Using FLEUR MaX-R8.1 and PBEsol, we calculated the density of states near the Fermi level and Fermi velocity of 14 crystals of space group I4/mmm, and the table that follows lists them for each crystal. The structures entering these calculations come from an earlier relaxation with r2SCAN.

| crystal | DOS within 0.2 eV of the Fermi level (states/eV per atom) | mean Fermi velocity (×10⁵ m/s) |
|---|---|---|
| NbSi2 | 0.316 | 6.74 |
| WGe2 | 0.276 | 4.53 |
| MgZr3 | 0.831 | 2.51 |
| ThCo2 | 0.954 | 3.19 |
| Cu2Pt | 0.378 | 7.73 |
| HfF2 | 0.534 | 3.81 |
| Ni3Sn | 0.646 | 3.95 |
| ThMn2 | 1.449 | 2.48 |
| ZrAu2 | 0.570 | 2.44 |
| Cu3Si | 0.229 | 8.88 |
| ScCu3 | 0.458 | 5.00 |
| Cu3Ge | 0.265 | 8.38 |
| Cu3Sn | 0.242 | 9.69 |
| Hf2Pd | 0.630 | 4.62 |

The Fermi velocity is highest for Cu3Sn, at 9.69 ×10⁵ m/s, and lowest for ZrAu2, at 2.44 ×10⁵ m/s. Crystals with a higher density of states near the Fermi level tend to have a lower Fermi velocity.

You can see an exception in ThCo2 and ZrAu2: ThCo2 has the higher density of states near the Fermi level of the two, 0.954 states/eV per atom compared with 0.570 states/eV per atom, and still its Fermi velocity (3.19 ×10⁵ m/s) is higher than that of ZrAu2 (2.44 ×10⁵ m/s). A useful series is Cu3Si 8.88 ×10⁵ m/s, Cu3Ge 8.38 ×10⁵ m/s, Cu3Sn 9.69 ×10⁵ m/s. Only one element changes, moving down a group, but the Fermi velocity neither rises nor falls all the way. A mean Fermi velocity of 7.94 ×10⁵ m/s is found for the 5 crystals that contain copper, against 3.81 ×10⁵ m/s for all the others.